The table lists the lattice parameter b and band gap of 8 crystals of space group C222, calculated with revTPSS in VASP. The calculations say nothing about whether all of these crystals can be prepared. A number of them are purely hypothetical so far.

```
crystal      b (Å)  band gap (eV)
GeSn3O8      9.977           1.45
Ti2TaSi4Ge2  8.228           0.00
Ti2GeO6      9.719           3.86
Ta2NbSi6     8.249           0.00
Ti2VSi4Ge2   8.133           0.00
Ge3SnO8      9.432           1.68
TiGe2O6      9.751           4.31
Ti2NbSi4Ge2  8.235           0.00
```

- The 4 crystals that contain oxygen have a mean band gap of 2.82 eV, the others one of 0.00 eV.
- Most crystals with a larger band gap also have a larger lattice parameter b, with some exceptions.
- Ti2GeO6 and GeSn3O8 go against this. Ti2GeO6 has the larger band gap (3.86 eV against 1.45 eV), yet its lattice parameter b, 9.719 Å, is smaller than that of GeSn3O8, 9.977 Å.